None of the values in this table are measured. The density, mean nearest-neighbour distance and band gap of these 12 crystals that contain sodium come from r2SCAN calculations carried out in VASP.

```
crystal	density (g/cm³)	mean nearest-neighbour distance (Å)	band gap (eV)
NaBi (NiAs type)	6.345	3.01	0.0
NaAu (CsCl type)	8.817	3.00	0.0
Na6ZnGe2 (C2/m)	2.612	2.82	0.0
Na4HgP2 (R-3m)	3.245	2.68	1.2
NaCu4Se3 (P4/mmm)	5.842	2.54	0.0
NaCdO2 (P4/mmm)	5.732	2.24	0.0
BaNaTiBiO6 (F-43m)	6.398	2.16	1.1
NaTiO2 (R-3m)	4.088	2.13	0.0
NaFeO2 (R-3m)	4.376	2.13	0.8
Na3TiCo2O6 (C2/m)	4.423	2.08	0.4
NaTaO3 (Cmcm)	7.093	2.07	2.9
Na2BH4ClO4 (P4/nmm)	2.149	1.36	5.6
```

In most cases, going to a crystal with a larger band gap brings a smaller mean nearest-neighbour distance. Na4HgP2 and NaTiO2 run against this: Na4HgP2 has the larger band gap (1.2 eV against 0.0 eV), yet its mean nearest-neighbour distance is larger (2.68 Å against 2.13 Å). The largest mean nearest-neighbour distance in the table belongs to NaBi, at 3.01 Å, and the smallest to Na2BH4ClO4, at 1.36 Å.